Table of mean nearest-neighbour distance and formation energy for crystals of space group Fmm2

This table reports calculated mean nearest-neighbour distance and formation energy for 12 crystals of space group Fmm2. The calculations were made with r2SCAN+rVV10 in VASP.

```
crystal     mean nearest-neighbour distance (Å)  formation energy (eV/atom)
BN                                       1.4442                       -1.45
ScB2N3                                   1.5451                       -1.27
AlB2N3                                   1.5125                       -1.24
GaB2N3                                   1.5180                       -0.98
InB2N3                                   1.5592                       -0.72
NbTl3P2Cl2                               2.5924                       -0.52
NbIn3P2Cl2                               2.5424                       -0.46
NbAg3P2Cl2                               2.4163                       -0.26
BP                                       1.8459                       -0.07
InB2P3                                   1.9568                        0.12
InB2As3                                  2.0481                        0.36
InB2Sb3                                  2.2437                        0.72
```

InB2Sb3 has the highest formation energy in the table, at 0.72 eV/atom, while BN has the lowest, at -1.45 eV/atom. Crystals with a higher formation energy mostly have a larger mean nearest-neighbour distance as well.

Compared with NbTl3P2Cl2, InB2P3 has a higher formation energy, 0.12 eV/atom against -0.52 eV/atom. Its mean nearest-neighbour distance, however, is smaller: 1.9568 Å for InB2P3 and 2.5924 Å for NbTl3P2Cl2. Each step down the group in InB2N3 -0.72 eV/atom, InB2P3 0.12 eV/atom, InB2As3 0.36 eV/atom, InB2Sb3 0.72 eV/atom brings an increase in formation energy. Averaged over the 5 crystals that contain nitrogen, the formation energy is -1.13 eV/atom. For the rest of the table, the mean is -0.02 eV/atom.